# Results for films with (110) faces that contain oxygen: minimum direct gap, mean nearest-neighbour distance, ionisation energy and surface energy

The table below lists the minimum direct gap, mean nearest-neighbour distance, ionisation energy and surface energy of 7 films with (110) faces that contain oxygen, as they were calculated with r2SCAN in VASP 6.6.1.

| crystal | crystal structure | film | minimum direct gap (eV) | mean nearest-neighbour distance (Å) | ionisation energy (eV) | surface energy (J/m²) |
|---|---|---|---|---|---|---|
| SiGeO4(110) | C222_1 | 5.0 Å | 5.083 | 1.65 | 8.781 | 0.733 |
| LuPO4(110) | I4_1/amd | 4.8 Å | 4.930 | 1.66 | 7.808 | 1.122 |
| HfO2(110) | I4_1/amd | 8.4 Å | 4.450 | 1.97 | 6.613 | 1.894 |
| TaAlO4(110) | I4_1md | 6.9 Å | 3.871 | 1.87 | 8.290 | 1.356 |
| BaO2(110) | I4/mmm | 10.7 Å | 2.926 | 1.89 | 3.336 | 0.487 |
| K2O(110) | antifluorite | 9.0 Å | 1.448 | 2.66 | 2.466 | 0.379 |
| Zn2CdO3(110) | I4/mmm | 6.7 Å | 1.413 | 2.12 | 5.066 | 0.616 |

Of all the crystals listed, HfO2(110) had the highest surface energy and K2O(110) the lowest. In most cases, a crystal with a higher surface energy than another also had a higher ionisation energy. This did not hold for HfO2(110) and SiGeO4(110). The surface energy of HfO2(110) was higher (1.894 J/m² against 0.733 J/m²), while its ionisation energy was lower (6.613 eV against 8.781 eV).